Calculated substitution energy, gap between filled and empty levels, distance to the site's neighbours and change in volume per atom across point defects in crystals that contain oxygen

Below are 7 point defects in crystals that contain oxygen. For each one the table gives the substitution energy, gap between filled and empty levels, distance to the site's neighbours and change in volume per atom, as calculated with BEEF-vdW in VASP 6.6.1.

\begin{tabular}{lrrrrrr}
\hline
crystal & crystal structure & defect & substitution energy (eV) & gap between filled and empty levels (eV) & mean distance to neighbours (Å) & change in volume (\%) \\
\hline
SrRu2O6 & P-31m & N-doped, cell of 27 atoms & 2.917 & 0.000 & 1.8202 & 0.181 \\
GaInO3 & P6\_3/mmc & Ni-doped, cell of 40 atoms & 3.630 & 0.000 & 1.9535 & -0.250 \\
ZnO & wurtzite & Se-doped, cell of 36 atoms & 4.459 & 0.453 & 2.2929 & 2.537 \\
MgAl2O4 & Cmcm & S-doped, cell of 70 atoms & 5.744 & 3.840 & 2.2152 & 2.471 \\
TiO2 & I4\_1/amd & Bi-doped, cell of 30 atoms & 7.394 & 0.176 & 2.1961 & 5.246 \\
SrTiO3 & I4/mcm & Ag-doped, cell of 40 atoms & 11.085 & 0.000 & 2.0882 & 1.492 \\
SiO2 & P3\_221 & Pd-doped, cell of 54 atoms & 11.146 & 0.624 & 1.9385 & 1.781 \\
\hline
\end{tabular}

The largest change in volume per atom in the table belongs to Bi-doped TiO2 (5.246 %). The smallest change in volume per atom belongs to Ni-doped GaInO3 (-0.250 %). On the whole, distance to the site's neighbours and change in volume per atom go together here: where the distance to the site's neighbours is larger, the change in volume per atom is usually larger too. Exceptions exist. Take Ni-doped GaInO3: its distance to the site's neighbours, 1.9535 Å, is larger than that of N-doped SrRu2O6, 1.8202 Å. Yet its change in volume per atom, -0.250 %, is smaller than that of N-doped SrRu2O6, 0.181 %. All defects are neutral, and their energies refer to atoms exchanged with the pure elements.